Computed values: density and volume per atom of crystals of space group C2/m that contain iron

In this example, VASP 6.6.1 and r2SCAN were used to calculate the density and volume per atom for 15 crystals of space group C2/m that contain iron, and the results are collected in the table below.

```
crystal      density (g/cm³)  volume per atom (Å³)
Fe3Ni2AgPt6             15.4                  14.1
TaFePb2O6                9.7                  12.8
ScFeAu2O4                8.8                  13.2
Zn13Fe                   7.7                  13.9
FeCo2Se4                 6.7                  17.2
La2AlFeO6                6.6                  11.5
TaFeO4                   6.5                  12.8
FeSe4                    6.1                  20.4
MgFeO2                   4.9                   9.5
Sc2FeRuO6                4.8                  11.9
Al2FeRuO6                4.2                  12.1
CaFeBrO2                 4.0                  17.3
Ti4FeS8                  3.8                  17.0
CaFeClO2                 3.3                  16.4
FeH4Cl2O2                2.4                  12.3
```

The largest volume per atom belongs to FeSe4, at 20.4 Å³. At the other end sits MgFeO2, whose volume per atom of 9.5 Å³ is the smallest in the table. Next, look at volume per atom against density. Here the values do not follow any clear pattern. Since density is the mean atomic mass divided by the volume per atom, we only need these two numbers. With u and Å³ as units, a factor of 1.6605 turns the ratio into g/cm³. Two crystals, Fe3Ni2AgPt6 and Zn13Fe, have nearly equal volume per atom (14.1 Å³, 13.9 Å³). Their density, on the other hand, is clearly different: 15.4 g/cm³ compared with 7.7 g/cm³. Splitting the table into two groups helps. Those that contain oxygen, 10 crystals in all, average 13.0 Å³ in volume per atom, compared with 16.5 Å³ for the rest.

These results do not tell us which of the crystals can be made. Some of them have only ever existed on paper.